### Calculated band gap and mean nearest-neighbour distance for sheets that contain sulfur

The table lists band gap and mean nearest-neighbour distance for 10 sheets that contain sulfur, calculated at the AM05 level with SIESTA.

| crystal | band gap (eV) | mean nearest-neighbour distance (Å) |
|---|---|---|
| Nb4SiS4 | 0.00 | 2.4956 |
| NbWS4 | 0.00 | 2.4171 |
| NbSeS | 0.00 | 2.5108 |
| HfMo2S6 | 0.00 | 2.4376 |
| ZrHfTaS6 | 0.00 | 2.4891 |
| CdSnSeS | 0.72 | 2.5883 |
| SnPbSeS | 0.98 | 2.7063 |
| Sn2SeS | 1.13 | 2.6605 |
| Pb2SeS | 1.44 | 2.7596 |
| In2SeS | 1.74 | 2.6062 |

The 6 crystals that contain selenium have a mean band gap of 1.00 eV, the others one of 0.00 eV. Crystals with a larger mean nearest-neighbour distance mostly have a larger band gap as well, though not without exception. The tendency does not hold for SnPbSeS and In2SeS. With a larger mean nearest-neighbour distance (2.7063 Å against 2.6062 Å), SnPbSeS still has a smaller band gap (0.98 eV against 1.74 eV).